Germanium vacancies and their computed density of states near the Fermi level, maximum shift of a host atom and outward shift of the neighbours

We computed density of states near the Fermi level, maximum shift of a host atom and outward shift of the neighbours with PBE in the unnamed code for 8 germanium vacancies, and the table gives the results.

```
crystal    crystal structure                                                defect  DOS within 0.4 eV of the Fermi level (states/eV per atom)  max. shift of a host atom (Å)  mean outward shift of neighbours (Å)
Ta3Ge                  Pm-3n                          Ge vacancy, cell of 31 atoms                                                      1.005                           0.02                                   0.0
MoSiGe                Pmn2_1            Ge vacancy (8-fold site), cell of 23 atoms                                                      0.385                           0.19                                  −0.1
W2Si3Ge                 Amm2                          Ge vacancy, cell of 35 atoms                                                      0.289                           0.21                                  −0.1
Pt4SiGe                 Cmmm                          Ge vacancy, cell of 23 atoms                                                      0.349                           0.09                                  −0.1
GeSn2C                   R3m                          Ge vacancy, cell of 27 atoms                                                      0.209                           0.44                                  −0.4
SiGe2Pb               Pmn2_1  Ge vacancy (next to 1 Pb and 3 Si), cell of 31 atoms                                                      0.303                           2.07                                  −0.5
Si2GeSnC2               P3m1            Ge vacancy (site 1 of 2), cell of 47 atoms                                                      0.108                           0.54                                  −0.5
GePb2                  I-4m2                          Ge vacancy, cell of 29 atoms                                                      0.398                           0.82                                  −0.5
```

The maximum shift of a host atom runs from 0.02 Å for the Ge vacancy in Ta3Ge up to 2.07 Å for the Ge vacancy in SiGe2Pb. The maximum shift of a host atom and the outward shift of the neighbours tend to move in opposite directions: where the maximum shift of a host atom is larger, the outward shift of the neighbours is mostly smaller.